A table of mean nearest-neighbour distance and surface energy for films that contain germanium

For 15 films that contain germanium, the mean nearest-neighbour distance and surface energy were computed with MACE-MPA-0 in MACE 0.3.16, and the results appear in the table.

| crystal | crystal structure | film | mean nearest-neighbour distance (Å) | surface energy (J/m²) |
|---|---|---|---|---|
| SiGeN2O(010) | Cc | 8.5 Å | 1.69 | 1.67 |
| MgGeO3(001) | C2/c | 7.7 Å | 1.80 | 1.21 |
| GeO2(001) | P4_2/mnm | 4.4 Å | 1.81 | 1.98 |
| Zn2GeSn2O8(100) | C2/m | 10.4 Å | 1.97 | 0.26 |
| Si2GeC(010) | Cm | 6.9 Å | 2.00 | 1.10 |
| NiPdSiGe(010) | Pmc2_1 | 11.8 Å | 2.38 | 1.40 |
| CrMoSiGe(001) | P2_1 | 4.8 Å | 2.39 | 1.57 |
| NiPdGe(100) | Pmn2_1 | 3.9 Å | 2.44 | 1.30 |
| RhGe(100) | Pnma | 11.3 Å | 2.47 | 1.64 |
| Ga2GeTe(11-20) | R3m | 8.3 Å | 2.53 | 0.43 |
| W2Si3Ge(010) | Amm2 | 9.2 Å | 2.56 | 1.73 |
| CaMn2Ge2(100) | I4/mmm | 3.9 Å | 2.56 | 1.27 |
| MnPdGe(10-10) | P-62m | 4.1 Å | 2.59 | 1.17 |
| TiNbSi2Ge2(100) | C2 | 8.6 Å | 2.60 | 1.67 |
| ZrTiSi2Ge2(100) | C2 | 6.6 Å | 2.62 | 1.46 |

No crystal in the table exceeded the mean nearest-neighbour distance of ZrTiSi2Ge2(100), which came to 2.62 Å, and none fell below the 1.69 Å of SiGeN2O(010). Knowing the surface energy of a crystal here said little about its mean nearest-neighbour distance. SiGeN2O(010) and RhGe(100) had nearly the same surface energy, 1.67 J/m² and 1.64 J/m², but clearly different mean nearest-neighbour distances: 1.69 Å and 2.47 Å.